This page collects 9 crystals of space group P6/mmm together with their density and mean nearest-neighbour distance, which we calculated with BLYP using VASP. Unlike the other columns, the mean atomic mass comes straight from the formula rather than from the calculations.

| crystal | mean atomic mass (u) | density (g/cm³) | mean nearest-neighbour distance (Å) |
|---|---|---|---|
| MgB2 | 15.31 | 2.61 | 2.025 |
| MnB2 | 25.52 | 5.40 | 1.919 |
| YB2 | 36.84 | 4.92 | 2.190 |
| MoB2 | 39.19 | 7.12 | 1.985 |
| TaB2 | 67.52 | 11.75 | 2.022 |
| WB2 | 68.49 | 12.33 | 1.985 |
| LaYCo6Sn4 | 88.02 | 7.73 | 2.705 |
| LaYRu6Sn4 | 109.09 | 8.55 | 2.819 |
| LaYRh6Sn4 | 110.01 | 8.59 | 2.817 |

Looking at the density, the values span from 2.61 g/cm³ for MgB2 to 12.33 g/cm³ for WB2. The density and the mean atomic mass broadly move together here, with a higher density typically paired with a higher mean atomic mass. One exception to this is TaB2, which has a higher density than LaYCo6Sn4 (11.75 g/cm³ against 7.73 g/cm³), yet its mean atomic mass of 67.52 u is lower than the 88.02 u of LaYCo6Sn4. Density is the mean atomic mass divided by the volume per atom, so the lower density of LaYCo6Sn4 compared with TaB2, despite its heavier atoms, comes down to space: 18.90 Å³ per atom for LaYCo6Sn4 against 9.54 Å³ for TaB2.